**Notes on films that contain cadmium: mean nearest-neighbour distance and work function**

The table lists 19 films that contain cadmium with their mean nearest-neighbour distance and work function. All values were calculated with PBEsol in VASP.

| crystal | crystal structure | film | mean nearest-neighbour distance (Å) | work function (eV) |
|---|---|---|---|---|
| CdAg(110) | CsCl type | 7.0 Å | 2.86 | 4.479 |
| Al2Cd(001) | – | 8 Å, Al at the surface | 2.98 | 4.334 |
| YCdPt(110) | – | 8 Å, Cd at the surface | 2.85 | 3.889 |
| ZrCd2(110) | I4/mmm | 8.8 Å | 2.99 | 3.945 |
| MgCd3S4(010) | P2_1/m | 9.5 Å | 2.58 | 5.011 |
| Cd3Cu2O5(001) | – | 12 Å, Cu at the surface | 2.19 | 6.003 |
| LiCdO2(11-20) | R-3m | 8.0 Å | 2.03 | 5.542 |
| NaCd(010) | Pmmn | 13.1 Å | 3.08 | 2.806 |
| Sc2Cd3Ag3(0001) | – | 10 Å, Ag at the surface | 2.86 | 3.870 |
| Cd3Au(111) | Cu3Au type | 7.4 Å | 2.97 | 4.440 |
| MgMn2CdGe2(001) | – | 13 Å, Cd at the surface | 2.56 | 4.125 |
| Cd3Au3Sn4Sb2(10-10) | – | 12 Å, Sb at the surface | 2.80 | 4.509 |
| CdS(110) | rock salt | 13.4 Å | 2.63 | 5.083 |
| Li10Mg2Cd5Ag3(100) | – | 11 Å, Mg at the surface | 2.72 | 3.743 |
| CaCd(110) | CsCl type | 10.7 Å | 3.19 | 3.224 |
| Nb3Cd2(001) | – | 8 Å, Cd at the surface | 2.86 | 4.190 |
| Al3CdAu4(001) | – | 12 Å, Cd at the surface | 2.59 | 3.964 |
| CdO(110) | rock salt | 8.3 Å | 2.29 | 4.948 |
| Ca3La2Cd15(111) | – | 13 Å, La at the surface | 3.10 | 2.978 |

An inverse trend is visible. Crystals with a larger mean nearest-neighbour distance mostly show a smaller work function. Al2Cd(001) is an exception. Its mean nearest-neighbour distance is larger than that of Li10Mg2Cd5Ag3(100) (2.98 Å against 2.72 Å). Yet its work function, 4.334 eV, is larger than that of Li10Mg2Cd5Ag3(100), 3.743 eV. Another exception appears when CdAg(110) is compared with Al3CdAu4(001). CdAg(110) has a larger mean nearest-neighbour distance (2.86 Å against 2.59 Å). Its work function is still larger (4.479 eV against 3.964 eV).